## Results for crystals of space group P-6m2: lattice parameter a, elastic constant C13 and Debye temperature

This table contains lattice parameter a, elastic constant C13 and Debye temperature of 10 crystals of space group P-6m2, computed at the LDA level with CP2K.

```
crystal    a (Å)  C13 (GPa)  elastic Debye temperature (K)
LaAlGa      4.30         42                         362.30
SiSn        4.16         25                         335.45
Cr3Ge2      4.00        126                         437.92
Fe3Ge2      3.90         84                         449.88
SiGe        3.86         29                         466.91
ScAlBi2O6   3.55        134                         377.27
ScAlIn2O6   3.34        125                         537.62
AlGaIn2O6   3.28        146                         552.23
SiC         3.04         32                        1098.93
ZrMoN2      2.97        243                         624.00
```

In general, the Debye temperature is lower where the lattice parameter a is larger. Not all crystals follow this pattern. For Fe3Ge2, the lattice parameter a is 3.90 Å and thus larger than the 3.55 Å of ScAlBi2O6, while the Debye temperature of Fe3Ge2 (449.88 K) is higher than that of ScAlBi2O6 (377.27 K). At the top of the range in Debye temperature stands SiC with 1098.93 K. At the bottom stands SiSn with 335.45 K.